For this table I ran SIESTA with PW91 on 6 films with (100) faces that contain oxygen and took their electron affinity and band gap from the output. All structures had been relaxed with PBE first, and I used them as they were.

| crystal | crystal structure | film | electron affinity (eV) | band gap (eV) |
|---|---|---|---|---|
| Mg5ZnO6(100) | C2/m | 9.0 Å | 2.522 | 1.687 |
| HfO2(100) | Pca2_1 | 10.5 Å | 2.820 | 4.063 |
| Ga2O3(100) | C2/m | 18.2 Å | 5.192 | 1.876 |
| HfGeO4(100) | Cmmm | 6.6 Å | 6.505 | 1.462 |
| CsClO3(100) | Pmn2_1 | 13.1 Å | 0.732 | 5.243 |
| LaAlO3(100) | I4/mcm | 5.4 Å | 1.921 | 3.722 |

I see a general trend: a larger electron affinity usually comes with a smaller band gap. An exception I noticed is HfO2(100): its electron affinity of 2.820 eV is above the 2.522 eV of Mg5ZnO6(100), but its band gap, 4.063 eV, is larger than the 1.687 eV I get for Mg5ZnO6(100). The electron affinity ranges from 0.732 eV for CsClO3(100) up to 6.505 eV for HfGeO4(100).